Computed refractive index at 193 nm, reflectance at 589 nm and median optical transition energy of selected crystals of three elements

Listed here are 16 crystals of three elements together with their refractive index at 193 nm, reflectance at 589 nm and median optical transition energy, each obtained from an r2SCAN (shifted to the HSE06 gap) calculation in VASP.

| crystal | structure | refractive index at 193 nm | reflectance at 589 nm (%) | median optical transition energy (eV) |
|---|---|---|---|---|
| ZnSiO3 | R3c | 2.1 | 9 | 14.10 |
| CaWO4 | I4_1/a | 3.0 | 11 | 10.13 |
| ZnCN2 | R-3m | 2.5 | 13 | 8.52 |
| Mn3WO6 | R-3 | 2.4 | 19 | 7.30 |
| Nb2MoO8 | Cmm2 | 2.1 | 17 | 6.65 |
| AlAgO2 | R-3m | 1.7 | 15 | 6.48 |
| Ge2PN3 | P2_1 | 2.5 | 27 | 5.90 |
| Al2AsN | Cm | 2.2 | 24 | 5.85 |
| CsPbI3 | Cmcm | 1.4 | 16 | 5.48 |
| LuYN2 | P-3m1 | 2.5 | 29 | 5.38 |
| MgGeP2 | I-42d | 2.0 | 28 | 5.13 |
| CdSiP2 | P-4m2 | 2.3 | 27 | 5.13 |
| Cu2SiSe3 | Cc | 2.3 | 31 | 4.90 |
| TiSnCl6 | Fm-3m | 1.8 | 15 | 4.58 |
| CdSiAs2 | I-42d | 1.7 | 35 | 4.24 |
| Mo3SiGe5 | C2 | 2.7 | 56 | 2.81 |

No clear connection between the median optical transition energy and the refractive index at 193 nm can be seen among these crystals.